# Computed distance to the site's neighbours, maximum atomic spin moment and gap between filled and empty levels across point defects in crystals that contain niobium

For 11 point defects in crystals that contain niobium, we calculated the distance to the site's neighbours, maximum atomic spin moment and gap between filled and empty levels with PBEsol as implemented in the unnamed plane-wave code.

| crystal | crystal structure | defect | mean distance to neighbours (Å) | max. spin moment of an atom (μB) | gap between filled and empty levels (eV) |
|---|---|---|---|---|---|
| Ca2Nb2O7 | Fd-3m | Sn-doped, cell of 44 atoms | 2.0445 | 0.23 | 0.000 |
| NbAlO4 | Pnc2 | Si-doped, cell of 24 atoms | 1.8176 | 0.14 | 0.000 |
| Li2TaNbO6 | R3 | Zr-doped, cell of 40 atoms | 2.0806 | 0.09 | 0.000 |
| ScNbO4 | P2/c | Ge-doped, cell of 48 atoms | 1.9194 | 0.22 | 0.000 |
| YNbGe2O8 | I-4 | In-doped, cell of 24 atoms | 2.1307 | 0.12 | 0.000 |
| NbSbO4 | Pna2_1 | 25% Sn | 2.1795 | 0.11 | 0.126 |
| Cs2NbCuSe4 | Fddd | 16.7% Zn | 2.4377 | 0.27 | 0.145 |
| Ta3NbN4O4 | Cm | 8.33% C | 1.9952 | 0.30 | 0.251 |
| Y2TaNbO8 | P1 | P-doped, cell of 24 atoms | 2.4107 | 0.21 | 0.305 |
| KNbO3 | Amm2 | Ru-doped, cell of 40 atoms | 1.9653 | 1.42 | 0.529 |
| LiNbO3 | R-3 | N-doped, cell of 40 atoms | 2.1403 | 0.55 | 0.640 |

Crystals with a larger gap between filled and empty levels tend to have a larger maximum atomic spin moment as well. A departure from this pattern appears for NbSbO4 with 25% Sn and Sn-doped Ca2Nb2O7. The gap between filled and empty levels is larger for NbSbO4 with 25% Sn (0.126 eV) than for Sn-doped Ca2Nb2O7 (0.000 eV), yet the maximum atomic spin moment is smaller for NbSbO4 with 25% Sn (0.11 μB) than for Sn-doped Ca2Nb2O7 (0.23 μB).